### Calculated band gap, electron affinity and ionisation energy of sheets that contain bismuth

Below are 9 sheets that contain bismuth with their band gap, electron affinity and ionisation energy. We computed them with r2SCAN, using GPAW 26.7.0. The relaxed structures come from PBEsol.

```
crystal	band gap (eV)	electron affinity (eV)	ionisation energy (eV)
NaBiCl4	3.211	4.6	7.76
LiBiCl4	3.283	4.4	7.67
KBiCl4	3.081	4.6	7.66
BiClO	3.209	4.4	7.60
CdBi2S4	1.478	4.9	6.41
ZnBi2S4	1.566	4.6	6.21
SrBi2Te4	1.544	4.3	5.81
MnBi2S4	1.286	4.5	5.77
BiSbTe3	1.061	4.2	5.26
```

- LiBiCl4 has the largest band gap, at 3.283 eV. BiSbTe3 has the smallest band gap, at 1.061 eV.
- A higher ionisation energy tends to go with a larger band gap.
- The trend fails for NaBiCl4 and LiBiCl4. NaBiCl4 has the higher ionisation energy of the two, 7.76 eV against 7.67 eV. Still, its band gap is smaller, at 3.211 eV against 3.283 eV.